Calculated longitudinal speed of sound, mean nearest-neighbour distance and Debye temperature are given here for 10 crystals of space group R-3m that contain boron. The method is PBEsol, and the program is VASP.

| crystal | longitudinal speed of sound (km/s) | mean nearest-neighbour distance (Å) | elastic Debye temperature (K) |
|---|---|---|---|
| Ti2AlB6 | 11.4 | 1.9371 | 1174 |
| ZrTi2B6 | 10.7 | 1.9788 | 1098 |
| ZrV2B6 | 10.1 | 1.9461 | 1018 |
| ZrNb2B6 | 9.3 | 2.0097 | 901 |
| HfV2B6 | 8.8 | 1.9412 | 894 |
| B6Sb | 9.0 | 1.8108 | 849 |
| TaAl2B6 | 8.2 | 1.9492 | 769 |
| LuY2B6 | 7.7 | 2.1247 | 723 |
| TaMo2B6 | 7.8 | 1.9462 | 708 |
| Ta2AlB6 | 7.3 | 1.9518 | 683 |

Of the crystals in the table, Ti2AlB6 has the highest Debye temperature, at 1174 K. The lowest Debye temperature belongs to Ta2AlB6, at 683 K. The table shows a tendency. As the longitudinal speed of sound grows, the Debye temperature mostly grows as well. The tendency fails for B6Sb and HfV2B6. The longitudinal speed of sound is 9.0 km/s for B6Sb and 8.8 km/s for HfV2B6. The Debye temperature is 849 K for B6Sb and 894 K for HfV2B6, so that of B6Sb is lower.